### Table: change in volume per atom and substitution energy for zinc-doped crystals

Each row of the table is one of 9 zinc-doped crystals. The change in volume per atom and substitution energy are given for each. The calculations used PBEsol and were run in GPAW.

| crystal | crystal structure | defect | change in volume (%) | substitution energy (eV) |
|---|---|---|---|---|
| MgRh2O4 | spinel | Zn-doped, cell of 28 atoms | −0.3 | 2.38 |
| Ga8SbAs7 | R3m | Zn-doped, cell of 48 atoms | −0.6 | 0.51 |
| AlGaBiAs | R3m | Zn-doped, cell of 28 atoms | −0.8 | 0.14 |
| MnGaCo2 | Heusler | Zn-doped, cell of 32 atoms | 0.1 | 0.40 |
| CoSi2 | fluorite | Zn-doped, cell of 24 atoms | 1.0 | 1.38 |
| NbAl6W | Cmmm | Zn-doped, cell of 32 atoms | −0.3 | −0.21 |
| GaAlSb2 | R3m | Zn-doped, cell of 28 atoms | −0.6 | 0.55 |
| TaNbGa6 | P4/mmm | Zn-doped, cell of 32 atoms | −0.2 | −0.06 |
| AlCuGeSe4 | I-4 | Zn-doped, cell of 35 atoms | −0.5 | 1.18 |

Start with the extremes. Zn-doped CoSi2 has the largest change in volume per atom in the table, at 1.0 %. Zn-doped AlGaBiAs has the smallest, at −0.8 %. In this table, knowing the substitution energy of a crystal tells you little about its change in volume per atom. The two are not clearly linked. The mean change in volume per atom is −0.6 % for the 4 crystals that contain aluminium. It is 0.0 % for the others in the table. Each defect is neutral. The energy counts atoms as taken from or given to the pure elements.